Table of minimum direct gap, ionisation energy and electron affinity for films with (11-20) faces that contain arsenic

The table lists minimum direct gap, ionisation energy and electron affinity for 9 films with (11-20) faces that contain arsenic, calculated at the PBE0@PBE level with GPAW. All crystal structures are those relaxed with PBE before the present runs.

\begin{tabular}{lrrrrr}
\hline
crystal & crystal structure & film & minimum direct gap (eV) & ionisation energy (eV) & electron affinity (eV) \\
\hline
AlIn2AsP2(11-20) & P3m1 & 4.2 Å & 3.342 & 6.27 & 3.02 \\
AlInAs2(11-20) & R3m & 8.4 Å & 2.461 & 5.86 & 3.40 \\
Ga2AsP(11-20) & R3m & 4.0 Å & 3.306 & 6.19 & 3.03 \\
Al4SbAs2P(11-20) & – & 8 Å, Sb at the surface & 2.551 & 5.86 & 3.65 \\
Al2GaAsP2(11-20) & P3m1 & 7.9 Å & 2.854 & 6.24 & 3.65 \\
GaAlAs2(11-20) & – & 10 Å, As at the surface & 2.358 & 5.87 & 3.79 \\
Al8SbAs4P2N(11-20) & – & 8 Å, N at the surface & 2.616 & 5.96 & 3.40 \\
AgBiAsI(11-20) & P3m1 & 8.5 Å & 1.812 & 5.85 & 4.15 \\
CaCd2As2(11-20) & P-3m1 & 8.9 Å & 1.513 & 4.91 & 3.39 \\
\hline
\end{tabular}

A higher ionisation energy generally goes with a larger minimum direct gap across these crystals. GaAlAs2(11-20) and Al4SbAs2P(11-20) go against this tendency: GaAlAs2(11-20) has the higher ionisation energy (5.87 eV against 5.86 eV), yet its minimum direct gap is smaller (2.358 eV against 2.551 eV).

Similar ionisation energies (5.86 eV for Al4SbAs2P(11-20), 5.85 eV for AgBiAsI(11-20)) come here with clearly different minimum direct gaps, 2.551 eV and 1.812 eV. Averaged over the 5 crystals that contain phosphorus, the minimum direct gap is 2.934 eV, compared with 2.036 eV for the rest. Among these crystals, the largest minimum direct gap belongs to AlIn2AsP2(11-20) and the smallest minimum direct gap to CaCd2As2(11-20).